# Results table: density of states near the Fermi level and formation energy of crystals that contain silicon

Calculated with PBEsol in the unnamed code, the density of states near the Fermi level and formation energy of 14 crystals that contain silicon are collected in the table below.

```
crystal             DOS within 0.2 eV of the Fermi level (states/eV per atom)  formation energy (eV/atom)
Si4Ge3SnC2 (Cm)                                                         0.074                       0.224
TiSiGe2N4 (I-4)                                                         0.173                      -0.337
Nb2CuAuSi4 (P-4m2)                                                      0.181                      -0.465
NbSi4C5 (Imm2)                                                          0.214                      -0.036
Ni3RuSi2Ge2 (Pm)                                                        0.250                      -0.481
HfTiSi2Ge2 (F222)                                                       0.347                      -0.548
CoNiSiGe (Pmc2_1)                                                       0.362                      -0.459
NiPtSiGe (P2_1/m)                                                       0.366                      -0.551
VSiGe (I4mm)                                                            0.414                      -0.347
AgSi2 (I4/mcm)                                                          0.418                       0.438
PdIrSi2 (P4/mmm)                                                        0.633                      -0.339
Co3W3Si2GeSn (Pm)                                                       0.636                      -0.040
NbVSiC (R3m)                                                            0.908                      -0.473
Mo2SiGe (Heusler)                                                       1.139                      -0.057
```

The highest formation energy in the table belongs to AgSi2 (0.438 eV/atom), the lowest to NiPtSiGe (-0.551 eV/atom). In this set, knowing the formation energy of a crystal says little about its density of states near the Fermi level. Close in formation energy (-0.465 eV/atom vs. -0.473 eV/atom), Nb2CuAuSi4 and NbVSiC still differ clearly in density of states near the Fermi level: 0.181 states/eV per atom against 0.908 states/eV per atom.